Computed defect formation energy, maximum shift of a host atom and density of states near the Fermi level of carbon interstitials

The following table reports calculated values of the defect formation energy, maximum shift of a host atom and density of states near the Fermi level for 17 carbon interstitials, obtained at the r2SCAN level in VASP 6.6.1.

| crystal | crystal structure | defect | defect formation energy (eV) | max. shift of a host atom (Å) | DOS within 0.4 eV of the Fermi level (states/eV per atom) |
|---|---|---|---|---|---|
| AlNi3 | Cu3Au type | C interstitial, cell of 33 atoms | 0.1 | 0.075 | 0.7 |
| NbMoC2 | P-3m1 | C interstitial, cell of 37 atoms | 1.8 | 0.098 | 0.5 |
| ZrTiH4 | C2/m | C interstitial, cell of 25 atoms | 1.6 | 0.162 | 0.4 |
| HfC | rock salt | C interstitial, cell of 33 atoms | 4.2 | 0.330 | 0.1 |
| Hf2TiC3 | P-3m1 | C interstitial, cell of 25 atoms | 3.2 | 0.393 | 0.2 |
| MoB2 | P6/mmm | C interstitial, cell of 25 atoms | 4.6 | 0.426 | 0.3 |
| YSc3B8 | P6/mmm | C interstitial, cell of 25 atoms | 2.5 | 0.433 | 0.3 |
| BaPtSi3 | I4mm | C interstitial, cell of 26 atoms | 1.3 | 0.458 | 0.3 |
| Ba3Ca | P6_3/mmc | C interstitial, cell of 25 atoms | 1.0 | 0.533 | 1.6 |
| LaC2 | I4/mmm | C interstitial, cell of 25 atoms | 1.6 | 0.540 | 0.3 |
| Ti2CS | P6_3/mmc | C interstitial, cell of 33 atoms | 3.5 | 0.638 | 0.3 |
| MoSiC2 | P3m1 | C interstitial, cell of 33 atoms | 1.9 | 0.740 | 0.3 |
| ZrN | NiAs type | C interstitial, cell of 37 atoms | 4.4 | 0.750 | 0.3 |
| Ge7C | P3m1 | C interstitial, cell of 33 atoms | 0.9 | 0.763 | 0.1 |
| PdSbSe | P2_13 | C interstitial, cell of 25 atoms | 4.2 | 0.947 | 0.4 |
| Hf3CN2 | P2_1/m | C interstitial, cell of 25 atoms | 4.3 | 1.296 | 0.2 |
| V2H | I4_1/amd | C interstitial, cell of 25 atoms | −0.7 | 1.839 | 0.5 |

Across the table, the density of states near the Fermi level and the maximum shift of a host atom appear largely unrelated.